### Crystals of space group R3m that contain arsenic: mean nearest-neighbour distance, formation energy and elastic constant C33

The values of mean nearest-neighbour distance, formation energy and elastic constant C33 in the table come from PET-OMat-S calculations in UPET 0.3.1 on 9 crystals of space group R3m that contain arsenic.

| crystal | mean nearest-neighbour distance (Å) | formation energy (eV/atom) | C33 (GPa) |
|---|---|---|---|
| In2B2SbAsN2 | 1.87 | 0.01 | 218.7 |
| Li2Cd2AsN | 2.37 | -0.15 | 119.7 |
| GaIn3Sb2As2 | 2.69 | -0.16 | 83.3 |
| MgIrAs2 | 2.43 | 0.00 | 78.2 |
| AlGa4As2P3 | 2.40 | -0.42 | 145.4 |
| Ga2In2AsN3 | 2.11 | -0.04 | 94.2 |
| MgPtAs2 | 2.46 | -0.10 | 56.1 |
| Al4As2PN | 2.24 | -0.47 | 184.1 |
| Al5Sb4As | 2.63 | -0.19 | 104.5 |

Of all entries, In2B2SbAsN2 has the highest elastic constant C33, at 218.7 GPa, and MgPtAs2 has the lowest, at 56.1 GPa. A higher elastic constant C33 tends to go with a smaller mean nearest-neighbour distance in this set. An exception is AlGa4As2P3, whose elastic constant C33 of 145.4 GPa is higher than that of Ga2In2AsN3 (94.2 GPa), while its mean nearest-neighbour distance, 2.40 Å, is larger than that of Ga2In2AsN3, 2.11 Å. Splitting the table, we find a mean elastic constant C33 of 154.2 GPa for the 4 crystals that contain nitrogen and of 93.5 GPa for all others.